Crystals of space group P4/mmm: volume per atom, degree of spin polarisation near the Fermi level and density

The table lists the volume per atom, degree of spin polarisation near the Fermi level and density of 11 crystals of space group P4/mmm, all calculated with PBEsol in VASP.

| crystal | volume per atom (Å³) | degree of spin polarisation (%) | density (g/cm³) |
|---|---|---|---|
| HfCrCN | 10.4 | 46.4 | 10.283 |
| Mn3Zn4W | 13.3 | 14.0 | 9.491 |
| CoNi3 | 10.5 | 78.3 | 9.272 |
| Mn4FeCo3 | 11.0 | 79.6 | 8.559 |
| Mn6InSnC2 | 11.4 | 37.8 | 8.537 |
| AlFe3Co2 | 11.2 | 56.3 | 7.738 |
| Sm2VZnO6 | 11.3 | 94.8 | 7.508 |
| LaVZn2 | 18.8 | 4.8 | 7.098 |
| Ba2FeHgO4 | 18.1 | 23.0 | 6.809 |
| ScCrGa2 | 15.7 | 18.3 | 6.264 |
| LaVSO2 | 14.1 | 28.8 | 5.972 |

Of the crystals in the table, LaVZn2 has the largest volume per atom, at 18.8 Å³, and HfCrCN the smallest, at 10.4 Å³. The volume per atom and the degree of spin polarisation near the Fermi level broadly run against each other: crystals whose volume per atom is larger mostly have a lower degree of spin polarisation near the Fermi level. The tendency fails for Sm2VZnO6 relative to HfCrCN: the volume per atom is larger for Sm2VZnO6 (11.3 Å³, as against 10.4 Å³), whereas the degree of spin polarisation near the Fermi level is higher (94.8 %, as against 46.4 %). For AlFe3Co2 and Sm2VZnO6 the volume per atom is nearly equal (11.2 Å³, 11.3 Å³), while the degree of spin polarisation near the Fermi level differs markedly (56.3 %, 94.8 %).